**Minimum direct gap and longitudinal speed of sound computed for crystals that contain iridium**

For 8 crystals that contain iridium, minimum direct gap and longitudinal speed of sound were calculated with PBEsol using VASP. The results are given below.

```
crystal      structure  minimum direct gap (eV)  longitudinal speed of sound (km/s)
SrTiGaIr         F-43m                     0.79                                3.82
AuIrS2            R-3m                     1.35                                4.33
LiIrS2           P-3m1                     1.21                                4.48
KIrS2            P-3m1                     1.35                                4.66
TaIrSn    half-Heusler                     1.55                                4.69
TaIrGe    half-Heusler                     1.63                                4.83
IrSbSe           P2_13                     1.35                                4.92
TiIrSb    half-Heusler                     1.74                                5.00
```

- Crystals with a higher longitudinal speed of sound mostly have a larger minimum direct gap as well.
- The tendency does not hold for IrSbSe compared with TaIrSn. Although the longitudinal speed of sound of IrSbSe is higher (4.92 km/s against 4.69 km/s), its minimum direct gap, 1.35 eV, is smaller than the 1.55 eV of TaIrSn.
- The highest longitudinal speed of sound in the table belongs to TiIrSb (5.00 km/s), the lowest to SrTiGaIr (3.82 km/s).